The following table contains lattice parameter a and density for 14 crystals of the NiAs type. The values were calculated with SevenNet at the SevenNet-0 level. The column of mean atomic masses is taken from the formulas and does not stem from the calculations.

```
crystal  mean atomic mass (u)   a (Å)  density (g/cm³)
ZrN                     52.62  3.1719             6.89
MoC                     53.98  2.9331             8.51
ZrS                     61.64  3.4274             5.71
VAs                     62.93  3.3189             6.78
NiAs                    66.81  3.6411             7.68
NiSe                    68.83  3.6956             7.42
SbS                     76.91  3.6841             5.59
CrSb                    86.88  4.0382             7.02
FeSb                    88.80  4.0348             8.44
NiSb                    90.23  3.9756             8.54
LaAs                   106.92  4.2664             5.91
RhTe                   115.25  4.0776             9.33
CdTe                   120.00  4.3329             6.77
MnBi                   131.96  4.3180             9.45
```

Where the lattice parameter a is larger, the mean atomic mass is, as a rule, higher too. An exception is formed by CrSb and NiSb: the lattice parameter a of CrSb (4.0382 Å) is larger than that of NiSb (3.9756 Å), yet its mean atomic mass (86.88 u) is lower than that of NiSb (90.23 u).